The table lists 9 crystals of space group Pmm2 that contain selenium with their transverse speed of sound, minimum direct gap, bulk modulus and lattice parameter a. All values were calculated with PBEsol in VASP.

| crystal | transverse speed of sound (km/s) | minimum direct gap (eV) | bulk modulus (GPa) | a (Å) |
|---|---|---|---|---|
| Mg4Te3Se | 1.8 | 2.00 | 39 | 4.47 |
| MgHgTeSe | 1.5 | 0.42 | 43 | 4.45 |
| Zn3HgTe2Se2 | 1.8 | 0.26 | 54 | 4.21 |
| Be3CdTe3Se | 2.4 | 2.05 | 58 | 4.03 |
| AlCuSeS | 2.7 | 1.03 | 82 | 3.76 |
| Cd4TeSe3 | 1.6 | 0.32 | 49 | 4.38 |
| ZrHfSeO3 | 2.1 | 0.97 | 68 | 3.44 |
| Zn4TeSe3 | 2.2 | 0.91 | 61 | 4.07 |
| GaCuSeS | 2.5 | 0.16 | 78 | 3.78 |

On the whole, the bulk modulus is lower where the lattice parameter a is larger. This is a tendency, not a law. Not every pair follows this. AlCuSeS has a lattice parameter a of 3.76 Å, and ZrHfSeO3 one of 3.44 Å. The bulk modulus of AlCuSeS is higher, however, at 82 GPa compared with 68 GPa. Of the crystals listed, 6 contain tellurium. Their mean lattice parameter a is 4.27 Å. The mean for the remainder is 3.66 Å. At the top of the range lies Mg4Te3Se, with a lattice parameter a of 4.47 Å. At the bottom lies ZrHfSeO3, with 3.44 Å.